**Table: density of states near the Fermi level and work function of films with (110) faces**

The table below lists 7 films with (110) faces with their density of states near the Fermi level and work function. All values were calculated with LDA in VASP. The crystal structures had been relaxed with PBEsol before these calculations.

```
crystal           crystal structure                    film  DOS within 0.2 eV of the Fermi level (states/eV per atom)  work function (eV)
ZrC(110)                  rock salt                  11.6 Å                                                      0.369                3.79
In2CuAu3(110)                     –  8 Å, In at the surface                                                      0.405                4.81
Al5Ni2IrRu2(110)               P4mm                   8.4 Å                                                      0.618                5.04
Pd(110)                         fcc                  12.3 Å                                                      2.270                5.26
ZrNbCN(110)                  P4/mmm                   4.5 Å                                                      0.446                3.16
Al2CoRu(110)                 P4/mmm                   8.2 Å                                                      0.997                5.03
CoSi2(110)                 fluorite                   5.6 Å                                                      0.486                5.12
```

Crystals with a higher density of states near the Fermi level mostly have a larger work function as well. Al2CoRu(110) and CoSi2(110) go against this tendency. With a density of states near the Fermi level of 0.997 states/eV per atom, Al2CoRu(110) is above CoSi2(110) (0.486 states/eV per atom), while the work function of Al2CoRu(110), 5.03 eV, is smaller than that of CoSi2(110), 5.12 eV. Pd(110) has the highest density of states near the Fermi level of all entries (2.270 states/eV per atom), while ZrC(110) has the lowest (0.369 states/eV per atom).